For 15 crystals that contain germanium, formation energy and density of states near the Fermi level were computed with PBEsol, using VASP, and are collected below. The mean atomic mass follows from the formula alone and is not an output of the runs.

```
crystal               formation energy (eV/atom)  mean atomic mass (u)  DOS within 0.2 eV of the Fermi level (states/eV per atom)
Si2Ge3C3 (Pm)                              0.409                  38.8                                                       0.07
Zn3Ge2As2O2 (I4/mmm)                      -0.367                  58.1                                                       0.07
HfTa2Si4Ge2 (C222)                        -0.522                  88.7                                                       0.21
TaW2Si3Ge3 (Cm)                           -0.274                  94.5                                                       0.25
TaMoSi2Ge2 (C2/m)                         -0.369                  79.7                                                       0.28
TiNbSi2Ge2 (C2)                           -0.550                  57.0                                                       0.28
GaInGeSe4 (I-4m2)                         -0.284                  81.9                                                       0.29
NiPt3SiGe3 (Pm)                           -0.528                 111.2                                                       0.29
CuGe2 (I4/mcm)                             0.107                  69.6                                                       0.35
Ni6Si2Ge (P-62m)                          -0.524                  53.4                                                       0.37
Nb2V2SiGe (P4mm)                          -0.588                  64.7                                                       0.52
TiVSiGe (Pmm2)                            -0.418                  49.9                                                       0.60
VGe2 (P6_222)                             -0.265                  65.4                                                       0.64
FeRhGe (P-62m)                            -0.217                  77.1                                                       0.72
MgFeGe (P-62m)                            -0.110                  50.9                                                       0.77
```

Averaged over the 3 crystals that contain vanadium, the density of states near the Fermi level is 0.59 states/eV per atom. The remaining crystals average 0.33 states/eV per atom. No clear relation between mean atomic mass and density of states near the Fermi level shows up in this table.